### Computed values of mean nearest-neighbour distance, effective hole mass, band gap and density for crystals of space group Pm that contain sulfur

The table below contains 16 crystals of space group Pm that contain sulfur, together with their mean nearest-neighbour distance, effective hole mass, band gap and density as calculated in VASP 6.6.1 with r2SCAN.

| crystal | mean nearest-neighbour distance (Å) | hole mass (mₑ) | band gap (eV) | density (g/cm³) |
|---|---|---|---|---|
| Zn3Cd3Te4S2 | 2.554 | 0.246 | 0.640 | 5.39 |
| Ag6AsPS8 | 2.273 | 0.932 | 1.053 | 4.77 |
| Cd5Te3SeS | 2.695 | 0.230 | 0.666 | 5.50 |
| Cd2Pb6Se5S3 | 2.936 | 0.300 | 0.883 | 7.61 |
| Cd2Ag4GeSnS8 | 2.399 | 0.458 | 0.885 | 4.82 |
| ZrSi4Sn3S2O14 | 1.734 | 1.270 | 1.901 | 4.61 |
| Mg3Zn2CdS6 | 2.395 | 0.634 | 2.735 | 3.20 |
| MgZn2HgS4 | 2.372 | 0.431 | 1.655 | 4.60 |
| Mg2BeCd2HgS6 | 2.357 | 0.538 | 2.079 | 4.16 |
| Cd6TeSe3S2 | 2.611 | 0.304 | 0.809 | 5.32 |
| Sn4Te2SeS | 2.771 | 0.298 | 0.783 | 5.72 |
| MgCd3S4 | 2.497 | 0.510 | 2.077 | 4.11 |
| Cd2Pb2TeSe2S | 2.791 | 0.634 | 0.636 | 7.24 |
| K2Y2S3O | 2.649 | 0.712 | 2.747 | 3.19 |
| NaCuH2S2 | 1.713 | 0.688 | 1.954 | 2.64 |
| Pb8Te3SeS4 | 3.057 | 0.152 | 0.692 | 7.80 |

Crystals with a higher density tend to have a smaller effective hole mass. The tendency does not hold for every pair. For Cd2Pb2TeSe2S, the density is higher than for MgZn2HgS4 (7.24 g/cm³ and 4.60 g/cm³), but the effective hole mass is larger (0.634 mₑ and 0.431 mₑ). Although the density of Ag6AsPS8 (4.77 g/cm³) is close to that of Cd2Ag4GeSnS8 (4.82 g/cm³), their effective hole mass differs clearly: 0.932 mₑ against 0.458 mₑ. The 6 crystals that contain tellurium have a mean effective hole mass of 0.311 mₑ, while the others have a mean of 0.647 mₑ. The largest effective hole mass in the table belongs to ZrSi4Sn3S2O14, at 1.270 mₑ, and the smallest to Pb8Te3SeS4, at 0.152 mₑ.